### Electron affinity, ionisation energy and band gap across a set of films that contain oxygen

The table below lists the electron affinity, ionisation energy and band gap of 13 films that contain oxygen. All values were calculated with PBE+D3(BJ) in SIESTA. For the relaxation of the crystal structures, PBEsol was used, a different method from the one behind these values.

| crystal | crystal structure | film | electron affinity (eV) | ionisation energy (eV) | band gap (eV) |
|---|---|---|---|---|---|
| Ba2CaB2O6(100) | C2/m | 4.2 Å | 0.7 | 3.2 | 2.528 |
| La2S2O(010) | Pnma | 8.1 Å | 1.9 | 4.1 | 2.211 |
| Bi2SeO2(101) | I4/mmm | 7.4 Å | 2.9 | 4.7 | 1.745 |
| AlInCu2O4(10-10) | P-3m1 | 13.3 Å | 4.4 | 4.9 | 0.477 |
| CdO(10-10) | wurtzite | 12.6 Å | 5.2 | 5.6 | 0.340 |
| LiAlO2(11-20) | R-3m | 11.2 Å | 2.1 | 5.8 | 3.682 |
| GaInO3(10-10) | P6_3/mmc | 8.6 Å | 4.8 | 6.0 | 1.181 |
| MgSn2O5(001) | Cmcm | 10.2 Å | 5.4 | 6.4 | 0.947 |
| SiGeN2O(100) | P2_1 | 19.2 Å | 3.7 | 6.7 | 3.024 |
| SnO2(0001) | P3_121 | 10.4 Å | 5.4 | 7.2 | 1.758 |
| GeO2(001) | P4_12_12 | 5.4 Å | 5.6 | 7.9 | 2.318 |
| GeSnO4(100) | Cmmm | 6.5 Å | 6.9 | 8.0 | 1.122 |
| SiO2(001) | P4_12_12 | 21.1 Å | 4.1 | 8.1 | 4.041 |

Of the crystals in the table, GeSnO4(100) has the largest electron affinity, at 6.9 eV, and Ba2CaB2O6(100) has the smallest electron affinity, at 0.7 eV. Crystals with a higher ionisation energy mostly have a larger electron affinity as well, although this is a tendency and not a strict rule. SiO2(001) and MgSn2O5(001) go against this tendency. SiO2(001) has the higher ionisation energy of the two (8.1 eV against 6.4 eV), but its electron affinity (4.1 eV) is smaller than that of MgSn2O5(001) (5.4 eV). Although the ionisation energy of GeSnO4(100) (8.0 eV) is almost equal to that of SiO2(001) (8.1 eV), the electron affinity differs clearly: 6.9 eV against 4.1 eV. For the crystals that contain tin, 3 in total, the mean electron affinity is 5.9 eV. For the rest it is 3.5 eV.